Crystals that contain tungsten: mean nearest-neighbour distance and density

This table holds mean nearest-neighbour distance and density of 9 crystals that contain tungsten. None of it is measured. I calculated everything with PBEsol in Quantum ESPRESSO.

\begin{tabular}{lrr}
\hline
crystal & mean nearest-neighbour distance (Å) & density (g/cm³) \\
\hline
W4Mo3 (Fmmm) & 2.7154 & 15.65 \\
CoW (CsCl type) & 2.5687 & 15.45 \\
WN (P-62m) & 2.0233 & 15.29 \\
Ru3W (Cu3Au type) & 2.6984 & 14.55 \\
RuWN2 (R-3m) & 2.1405 & 13.35 \\
NbWMo2 (Cmmm) & 2.7113 & 12.26 \\
NbWCN (Pmm2) & 2.1846 & 11.97 \\
VWC2 (P4/mmm) & 2.1174 & 11.21 \\
Al2NiW (Heusler) & 2.5998 & 9.10 \\
\hline
\end{tabular}

The mean nearest-neighbour distance ranges from 2.0233 Å for WN to 2.7154 Å for W4Mo3. There is no obvious link between the mean nearest-neighbour distance and the density in these data. W4Mo3 and NbWMo2 have nearly the same mean nearest-neighbour distance, 2.7154 Å and 2.7113 Å, but clearly different densities: 15.65 g/cm³ and 12.26 g/cm³.